### Computed longitudinal speed of sound and Young's modulus for a set of crystals that contain copper

This table contains 6 crystals that contain copper. Their longitudinal speed of sound and Young's modulus were not taken from experiment but calculated with PBEsol in the unnamed plane-wave code.

```
crystal           longitudinal speed of sound (km/s)  Young's modulus (GPa)
NbCu2Pt (P4/mmm)                               4.308                  70.10
Cu3AsSe3S (R3m)                                4.345                  58.58
Nb2CuRu (P4/mmm)                               5.418                 149.57
CoCu (Amm2)                                    5.602                 190.70
CuGePS (R3m)                                   5.648                 106.58
Al6Cu3Ir (P3m1)                                6.223                 200.83
```

Crystals with a higher Young's modulus tend to have a higher longitudinal speed of sound as well. An exception to this tendency is NbCu2Pt: its Young's modulus is higher than that of Cu3AsSe3S (70.10 GPa against 58.58 GPa), yet its longitudinal speed of sound is lower (4.308 km/s against 4.345 km/s).